These are calculated values, not measured ones: densities of states near the Fermi level for 10 crystals of four elements, computed with WC using PySCF 2.15.1. Before these calculations, the structures had been relaxed with PBEsol. The mean atomic mass follows from the formula alone and was not computed.

```
crystal      structure  mean atomic mass (u)  DOS within 0.2 eV of the Fermi level (states/eV per atom)
Y2FeRuSi2        P-4m2                    65                                                       0.81
WMoSi2Ge2         C2/m                    80                                                       0.14
La2FeRuSi2       P-4m2                    82                                                       0.81
HfTa2Si4Ge2       C222                    89                                                       0.21
Cs2AgAsBr6      P4/mmm                    93                                                       0.13
ZnPbSeS         P4/mmm                    96                                                       0.21
Cd3TeSeS          P3m1                    96                                                       0.21
HfTaCN          P4/mmm                    96                                                       0.31
CdPbSeS         P4/mmm                   108                                                       0.15
HgPbSeS         P4/mmm                   130                                                       0.27
```

In this table the mean atomic mass and the density of states near the Fermi level show no clear relation. For the 4 crystals that contain silicon, the mean density of states near the Fermi level comes to 0.49 states/eV per atom, compared with 0.21 states/eV per atom for all other entries.